Using HSE06 as implemented in VASP 6.6.1, the maximum atomic spin moment and maximum gap near the Fermi level were computed for 11 point defects in crystals that contain tin. The table summarizes these values. The atomic positions and cell shapes were optimized in advance with another method, r2SCAN.

```
crystal	crystal structure	defect	max. spin moment of an atom (μB)	max. gap near the Fermi level (eV)
Cu2ZnSnS4	I-4	Mn-doped, cell of 32 atoms	4.4	1.297
CdSnO3	R-3	N-doped, cell of 40 atoms	0.6	2.303
GeSnSe3S	–	25% Al, sheet	0.1	0.518
Sn3Se5S	–	P-doped, sheet, cell of 27 atoms	0.2	0.931
SnPb3O6	R-3	8.33% In	0.1	1.540
Ba2TiSnO6	Fm-3m	4.17% P	0.4	1.259
SrSnO3	Imma	4.17% P	0.4	1.511
GeSnO4	I-4m2	In-doped, cell of 30 atoms	0.2	2.381
SnSeS	Imma	Cr-doped, cell of 24 atoms	3.0	0.352
SnS2	I-42d	Bi-doped, cell of 30 atoms	0.2	1.370
Au2SnS3	Cc	Au vacancy (site 2 of 2), cell of 35 atoms	0.3	1.484
```

For the crystals listed, the maximum gap near the Fermi level and the maximum atomic spin moment appear to vary independently of each other.